What follows is a table of 8 crystals of space group R3m together with their Young's modulus and c-axis thermal expansion coefficient at 300 K, each value calculated with PBEsol in VASP 6.6.1.

```
crystal    Young's modulus (GPa)  c-axis thermal expansion coefficient at 300 K (×10⁻⁶/K)
MgPbTeSe                   67.53                                                       19
Zn2TeSe                    67.02                                                        7
GaTlAsP                    82.45                                                        7
GaBAs2                    156.63                                                        5
Al3GaAs3P                 106.12                                                        4
Si3Ge                     145.87                                                        4
InAlN2                    194.38                                                        3
Al3BAs4                   110.63                                                        2
```

For most pairs of crystals in the table, the one whose c-axis thermal expansion coefficient at 300 K is larger has the lower Young's modulus. A counterexample appears with GaBAs2 and Al3BAs4: with 5 ×10⁻⁶/K against 2 ×10⁻⁶/K, GaBAs2 has the larger c-axis thermal expansion coefficient at 300 K, and still its Young's modulus is higher, at 156.63 GPa compared with 110.63 GPa.